## Computed Fermi velocity, volume per atom and density of states near the Fermi level of selected crystals of two elements

For 12 crystals of two elements, the Fermi velocity, volume per atom and density of states near the Fermi level were calculated with r2SCAN, using VASP 6.6.1, and are summarised in the table. The mean atomic mass is not a result of the calculations but follows from the formula.

| crystal | mean Fermi velocity (×10⁵ m/s) | mean atomic mass (u) | volume per atom (Å³) | DOS within 0.2 eV of the Fermi level (states/eV per atom) |
|---|---|---|---|---|
| Au3Pd (I4/mmm) | 9.8 | 174 | 16.9 | 0.300 |
| Ta2Ag (Fmmm) | 4.7 | 157 | 17.7 | 0.629 |
| NiPt (WC type) | 3.0 | 127 | 13.4 | 1.142 |
| IrRu3 (P-6m2) | 6.2 | 124 | 13.7 | 0.738 |
| Ag3Sn (Imm2) | 10.5 | 111 | 19.0 | 0.270 |
| AlRh2 (I4/mmm) | 3.3 | 78 | 13.5 | 1.016 |
| CuSe (zinc blende) | 5.4 | 71 | 20.2 | 0.795 |
| LaSi2 (I4/mmm) | 7.7 | 65 | 26.1 | 0.373 |
| CaGa2 (P6/mmm) | 6.0 | 60 | 22.8 | 0.431 |
| V3Cu (Cu3Au type) | 2.4 | 54 | 12.9 | 1.562 |
| NbC (zinc blende) | 5.8 | 52 | 14.3 | 0.444 |
| KO2 (I4/mmm) | 1.2 | 24 | 16.3 | 1.646 |

- The largest volume per atom in the table is found for LaSi2 (26.1 Å³), the smallest for V3Cu (12.9 Å³).
- The density of states near the Fermi level and the volume per atom tend to move in opposite directions, a higher density of states near the Fermi level usually being accompanied by a smaller volume per atom.
- The tendency does not hold for CuSe compared with Au3Pd. With density of states near the Fermi level values of 0.795 states/eV per atom and 0.300 states/eV per atom, their volumes per atom are 20.2 Å³ and 16.9 Å³, so the volume per atom of CuSe is larger.